# Computed minimum optical phonon frequency, mean nearest-neighbour distance and maximum zone-centre phonon frequency without LO shift for a set of crystals that contain gallium

The minimum optical phonon frequency, mean nearest-neighbour distance and maximum zone-centre phonon frequency without LO shift given below for 7 crystals that contain gallium were obtained from revPBE+D3(BJ) calculations performed with SIESTA.

\begin{tabular}{lrrr}
\hline
crystal & min. optical phonon at Γ (cm⁻¹) & mean nearest-neighbour distance (Å) & max. phonon at Γ, no LO shift (cm⁻¹) \\
\hline
GaInN2 (R3m) & 96.1 & 2.01 & 639.81 \\
GaInP2 (R3m) & 58.4 & 2.41 & 363.90 \\
Ga3SbAs2 (Imm2) & 57.0 & 2.50 & 271.50 \\
Ga3SbAsP (Imm2) & 56.7 & 2.47 & 343.76 \\
Ga2TeSe (R3m) & 49.1 & 2.53 & 294.83 \\
GaInAs2 (R3m) & 44.4 & 2.52 & 255.31 \\
GaInSb2 (R3m) & 33.7 & 2.71 & 215.44 \\
\hline
\end{tabular}

The minimum optical phonon frequency and the mean nearest-neighbour distance are inversely correlated in this set: a higher minimum optical phonon frequency is mostly accompanied by a smaller mean nearest-neighbour distance. Ga3SbAs2 and Ga3SbAsP depart from this trend: Ga3SbAs2 has the higher minimum optical phonon frequency (57.0 cm⁻¹ against 56.7 cm⁻¹), yet its mean nearest-neighbour distance is larger (2.50 Å against 2.47 Å). GaInSb2 shows the largest mean nearest-neighbour distance of all entries, 2.71 Å. At the other end of the range lies GaInN2, with 2.01 Å.